The table below lists the band gap, formation energy and mean nearest-neighbour distance of 8 crystals that contain oxygen, calculated with r2SCAN in the unnamed plane-wave code. The column for mean atomic mass came from the formula alone, not from the calculations.

```
crystal      structure  band gap (eV)  formation energy (eV/atom)  mean nearest-neighbour distance (Å)  mean atomic mass (u)
La4O             Pm-3m          0.000                       -1.20                                2.817                114.33
Zn3Ge2As2O2     I4/mmm          0.000                       -0.33                                2.337                 58.14
Ba2YSbO6         Fm-3m          4.759                       -2.96                                2.213                 58.13
Ba2Tl2CuO6      I4/mmm          0.000                       -1.59                                2.118                 76.63
La2TiNiO6        Fm-3m          2.025                       -3.14                                2.095                 48.04
LaNbAlPbO6    P4_2/mmc          0.000                       -2.79                                2.093                 56.20
NaLi2Rh3O6        C2/m          1.770                       -1.39                                2.083                 36.80
LiAlO2        I4_1/amd          7.122                       -2.94                                1.895                 16.48
```

Crystals with a larger mean nearest-neighbour distance mostly had a higher mean atomic mass as well, though not in every case. Comparing Zn3Ge2As2O2 with Ba2Tl2CuO6 gave an exception. Zn3Ge2As2O2 had a larger mean nearest-neighbour distance, 2.337 Å against 2.118 Å, and still a mean atomic mass that was lower, 58.14 u against 76.63 u. With almost equal mean nearest-neighbour distances (2.118 Å and 2.083 Å), Ba2Tl2CuO6 and NaLi2Rh3O6 still came out with clearly different mean atomic masses, 76.63 u and 36.80 u.